Calculated substitution energy and distance to the site's neighbours of point defects in crystals that contain barium

This table collects our PET-OMAD-S results for the substitution energy and distance to the site's neighbours of 14 point defects in crystals that contain barium. We run all calculations in UPET.

```
crystal	crystal structure	defect	substitution energy (eV)	mean distance to neighbours (Å)
BaCu2As2	I4/mmm	Al-doped, cell of 25 atoms	-0.583	2.49
BaZrO3	cubic perovskite	Hf-doped, cell of 40 atoms	-0.365	2.08
BaPtSi3	I4mm	Sr-doped, cell of 25 atoms	-0.173	3.32
Ba3SrSi8	R32	Ge-doped, cell of 24 atoms	-0.171	2.49
Ba3N	P6_3/mcm	Sr-doped, cell of 24 atoms	-0.151	2.58
BaZnSO	Cmcm	Sr-doped, cell of 32 atoms	0.061	2.69
BaRu2As2	I4/mmm	Si-doped, cell of 25 atoms	0.068	2.33
BaIr2P2	I4/mmm	Se-doped, cell of 25 atoms	1.009	2.62
BaFe2AsP	I4mm	K-doped, cell of 25 atoms	1.476	3.61
BaAl2P2	P6_3/mmc	Ge-doped, cell of 30 atoms	1.485	2.50
BaMoO3	cubic perovskite	K-doped, cell of 40 atoms	1.577	2.83
Ba2TaSnO6	P4/mmm	Bi-doped, cell of 40 atoms	3.741	2.27
BaSnO3	cubic perovskite	Rb-doped, cell of 35 atoms	3.749	2.99
Ba2Nb5O9	P4/mmm	Sb-doped, cell of 32 atoms	4.631	2.25
```

No clear tendency connects distance to the site's neighbours and substitution energy in the table. Of all entries, Sb-doped Ba2Nb5O9 shows the highest substitution energy (4.631 eV) and Al-doped BaCu2As2 the lowest substitution energy (-0.583 eV).